Calculated mean nearest-neighbour distance and work function for single layers

The following data cover 9 single layers. For each, the table gives the mean nearest-neighbour distance and work function, calculated with r2SCAN in VASP.

```
crystal,mean nearest-neighbour distance (Å),work function (eV)
WSe2,2.5359,5.2
Ta3Te4S2,2.6018,4.5
TiW2SnSe4S4,2.4737,5.7
Ti2MoS6,2.4089,6.1
ZrHfSn2Se8,2.6719,6.2
Hf2PTe2,2.7226,5.0
ReWMo2S8,2.3947,4.2
ZrHfTe2S2,2.6572,5.0
TaTe2,2.7989,4.5
```

The largest work function in the table belongs to ZrHfSn2Se8 (6.2 eV). The smallest work function belongs to ReWMo2S8 (4.2 eV). In this table the mean nearest-neighbour distance and the work function show no clear relation to each other. Although the mean nearest-neighbour distance of Ti2MoS6 (2.4089 Å) is close to that of ReWMo2S8 (2.3947 Å), their work functions are well apart, at 6.1 eV and 4.2 eV.